# Table of maximum zone-centre phonon frequency without LO shift, elastic constant C11 and minimum optical phonon frequency for crystals that contain titanium

For 10 crystals that contain titanium I computed the maximum zone-centre phonon frequency without LO shift, elastic constant C11 and minimum optical phonon frequency with MACE-MPA-0. The calculations were carried out in MACE, and the table summarizes the results.

```
crystal,"max. phonon at Γ, no LO shift (cm⁻¹)",C11 (GPa),min. optical phonon at Γ (cm⁻¹)
TiIn3N4 (Pm-3m),453.25,254.59,-177.67
Ba2TiMoS6 (P-3m1),345.22,73.73,-60.57
Ti2NiPtSn2 (R3m),239.81,202.99,85.60
ZrTiCu2 (P4/mmm),201.47,116.25,95.02
ZrTi4N5 (R-3m),559.59,442.70,111.45
Ti2TaN3 (P-6m2),537.93,608.93,121.83
Ti2CoNiO6 (R3),673.14,305.36,129.52
TiSi5N8 (I-4),826.61,306.36,131.13
TiNbC (R3m),564.12,325.72,181.96
TiNiGe (half-Heusler),230.47,211.46,219.02
```

On the whole, the elastic constant C11 rises with the maximum zone-centre phonon frequency without LO shift: where the maximum zone-centre phonon frequency without LO shift is higher, the elastic constant C11 is mostly higher too. An exception is Ti2CoNiO6: its maximum zone-centre phonon frequency without LO shift of 673.14 cm⁻¹ is higher than that of Ti2TaN3 (537.93 cm⁻¹), but its elastic constant C11 is lower, 305.36 GPa compared with 608.93 GPa.

I also find the opposite behaviour for Ba2TiMoS6 and TiNiGe, where the higher maximum zone-centre phonon frequency without LO shift belongs to Ba2TiMoS6 (345.22 cm⁻¹, compared with 230.47 cm⁻¹ for TiNiGe) but the elastic constant C11 of Ba2TiMoS6, 73.73 GPa, is lower than the 211.46 GPa obtained for TiNiGe. Of the crystals in the table, 4 contain nitrogen. Their maximum zone-centre phonon frequency without LO shift averages 594.35 cm⁻¹, against 375.70 cm⁻¹ for all others. The maximum zone-centre phonon frequency without LO shift ranges from 201.47 cm⁻¹ for ZrTiCu2 to 826.61 cm⁻¹ for TiSi5N8.

Negative values in the table of phonon frequencies stand for imaginary frequencies. Where they appear, the structure is not stable in the form considered here.